# Band gap and layer spacing for a set of sheets that contain cadmium

The table lists 15 sheets that contain cadmium with their band gap and layer spacing, all calculated with PBE+D3(BJ) in VASP 6.6.1.

```
crystal,form,band gap (eV),layer spacing (Å)
Sc2CdSe4,"parallel, Se over Se",1.3,13.69
AlInCdS4,2 layers,0.8,12.47
CdSiS3,2 layers,0.0,9.22
CdSnS3,3 layers,0.0,8.53
Cd2AsI,3 layers,0.0,7.59
CdSnS2,3 layers,0.0,7.55
Cd2AsBr,4 layers,0.0,7.13
CdGeI4,2 layers,1.9,6.87
Cd2PCl,"parallel, Cd over Cd",0.0,6.75
CdIBr,4 layers,1.6,6.59
CdGeBr6,2 layers,1.4,6.13
CdBiClO2,2 layers,3.0,6.04
MgCd2Cl6,2 layers,3.9,5.90
ZnCdCl4,2 layers,3.9,5.88
CdH2O2,3 layers,1.9,4.61
```

The layer spacing is largest for Sc2CdSe4 (13.69 Å) and smallest for CdH2O2 (4.61 Å). Sorting by band gap roughly sorts by layer spacing as well, but in the opposite direction. This does not hold for Sc2CdSe4 against CdSnS2. With 1.3 eV its band gap is larger than the 0.0 eV of CdSnS2, but its layer spacing is larger: 13.69 Å compared with 7.55 Å. Averaged over the 4 crystals that contain sulfur, the layer spacing is 9.44 Å. Over the rest it is 7.02 Å.